For 10 nitrogen-doped crystals, the change in volume per atom and gap between filled and empty levels were calculated with r2SCAN in the unnamed plane-wave code. The values are given below.

```
crystal	crystal structure	defect	change in volume (%)	gap between filled and empty levels (eV)
YInO3	R32	N-doped, cell of 30 atoms	0.87	1.2
MgSc2GeO6	P2_1/c	N-doped, cell of 40 atoms	0.83	1.8
Mg2VO3	Immm	N-doped, cell of 36 atoms	0.00	0.0
AuO	P2_1/c	N-doped, cell of 32 atoms	0.42	0.2
RbCOF3	P2_1/c	N-doped, cell of 24 atoms	1.46	1.7
GeSnO4	P2/c	N-doped, cell of 24 atoms	1.05	2.2
HfSi5C6	Pm	N-doped, cell of 24 atoms	-0.88	0.0
SnTe	rock salt	N-doped, cell of 32 atoms	-0.81	0.0
LuScSi2O7	C2	N-doped, cell of 33 atoms	0.89	2.1
CaFe2Si4O12	C2	N-doped, cell of 38 atoms	-0.33	1.1
```

Change in volume per atom: maximum for N-doped RbCOF3 (1.46 %), minimum for N-doped HfSi5C6 (-0.88 %). Where the change in volume per atom is larger, the gap between filled and empty levels is mostly larger too. Against the tendency, the gap between filled and empty levels of N-doped RbCOF3 is smaller than that of N-doped LuScSi2O7 (1.7 eV against 2.1 eV), although N-doped RbCOF3 has the larger change in volume per atom (1.46 % against 0.89 %).